## The maximum atomic spin moment, volume per atom, formation energy and band gap on the k-point mesh of crystals of three elements

For 13 crystals of three elements, the following table gives the maximum atomic spin moment, volume per atom, formation energy and band gap on the k-point mesh as calculated with PBE+U in VASP 6.6.1. Zero stands for any gap under 0.1 eV.

| crystal | structure | max. spin moment of an atom (μB) | volume per atom (Å³) | formation energy (eV/atom) | gap on the k-point mesh (eV) |
|---|---|---|---|---|---|
| CsFe3F10 | Pma2 | 4.4 | 14.0 | −2.704 | 3.29 |
| CoPbF4 | I4/mcm | 2.8 | 15.5 | −2.468 | 2.65 |
| FeB2O4 | C2/c | 3.8 | 8.4 | −2.456 | 3.71 |
| RbNi2F6 | C2/c | 2.3 | 15.1 | −2.366 | 1.55 |
| CaFe3O4 | R-3c | 3.7 | 12.2 | −1.876 | 1.85 |
| Fe2HgO4 | I4_1/amd | 4.3 | 12.6 | −1.367 | 1.15 |
| MnSeO5 | C2/c | 3.5 | 13.3 | −1.257 | 0.00 |
| Gd6AuPd7 | R-3 | 6.9 | 21.9 | −0.836 | 0.00 |
| Gd3ZnNi3 | Cmcm | 7.0 | 19.6 | −0.390 | 0.00 |
| Eu2Cu3Si5 | Ibam | 6.7 | 17.3 | −0.349 | 0.00 |
| Gd3Fe11B4 | P6/mmm | 7.1 | 12.6 | −0.245 | 0.00 |
| Eu2Ag8As | Amm2 | 6.7 | 22.5 | −0.243 | 0.00 |
| Na10EuPb12 | I-43m | 6.8 | 33.9 | −0.193 | 0.46 |

Na10EuPb12 has the highest formation energy in the table, −0.193 eV/atom, and CsFe3F10 has the lowest, −2.704 eV/atom. Crystals with a higher formation energy tend to have a smaller band gap on the k-point mesh, though the relation is not strict.

Na10EuPb12 and MnSeO5 go against this tendency: Na10EuPb12 has the higher formation energy (−0.193 eV/atom against −1.257 eV/atom), yet its band gap on the k-point mesh is larger (0.46 eV against 0.00 eV). The mean formation energy is −2.513 eV/atom among the 3 crystals that contain fluorine and −0.921 eV/atom among the others.